The table below lists the calculated transverse speed of sound, Poisson's ratio and shear modulus of 13 crystals that contain copper. All values were obtained with EAM in LAMMPS 22 Jul 2025.

```
crystal,structure,transverse speed of sound (km/s),Poisson's ratio,shear modulus (GPa)
CuPt,P4/mmm,1.76,0.38,52
Co2Cu4Ag,C2/m,1.85,0.38,31
Fe4NiCu2Pt,Amm2,1.97,0.36,42
CoCu2Ag2,R3m,1.98,0.37,37
CoCuAg2,P4mm,2.05,0.35,41
CoCuAg2,P2/m,2.11,0.36,43
NiCu2Pt,Cm,2.11,0.35,60
FeCu3,P4/mmm,2.18,0.36,41
Fe2Ni4CuPt,P2/m,2.36,0.33,61
CoCu3,P6_3/mmc,2.46,0.32,53
CoCu,R-3m,2.62,0.31,61
Co5Cu,Cm,2.72,0.34,65
Zr2FeCu3,R-3m,2.78,0.31,66
```

The highest shear modulus in the table belongs to Zr2FeCu3 (66 GPa), the lowest to Co2Cu4Ag (31 GPa). As a rule, though not without exceptions, the Poisson's ratio falls as the shear modulus rises. The tendency does not hold everywhere. For CuPt, the shear modulus is 52 GPa, above the 41 GPa of CoCuAg2 (P4mm), but the Poisson's ratio of CuPt, 0.38, is higher than that of CoCuAg2 (P4mm), 0.35. One more counterexample is found in Co5Cu and CoCu3. Even though Co5Cu has the higher shear modulus of the two (65 GPa versus 53 GPa), the Poisson's ratio of Co5Cu is higher, at 0.34 compared with 0.32. For the 4 members of the table that contain silver, the mean shear modulus comes to 38 GPa. The other crystals reach a mean of 56 GPa.